The volume per atom and density of crystals of two elements

Below are calculated values for 6 crystals of two elements. The table gives the volume per atom and density, computed with vdW-DF in SIESTA. The calculations do not give the mean atomic mass. It is derived from the formula of each crystal.

```
crystal  structure  volume per atom (Å³)  density (g/cm³)  mean atomic mass (u)
HfS2     CdI2 type                  23.9             5.63                  80.9
BaC2          R-3m                  20.8             4.30                  53.8
YN       rock salt                  15.2             5.62                  51.5
CdO      rock salt                  12.5             8.53                  64.2
TaN        WC type                  11.3            14.32                  97.5
WC       rock salt                  11.1            14.68                  97.9
```

The volume per atom and the density tend to move in opposite directions. A larger volume per atom usually comes with a lower density. HfS2 and BaC2 break the tendency. With 23.9 Å³, HfS2 has a larger volume per atom than BaC2, which has 20.8 Å³. Yet the density of HfS2, 5.63 g/cm³, is higher than that of BaC2, 4.30 g/cm³. Why is HfS2 denser than BaC2? Its atoms take up more room, but they are heavier. The mean atomic mass is 80.9 u for HfS2 and 53.8 u for BaC2. This explains the result. The largest volume per atom belongs to HfS2, at 23.9 Å³. The smallest belongs to WC, at 11.1 Å³.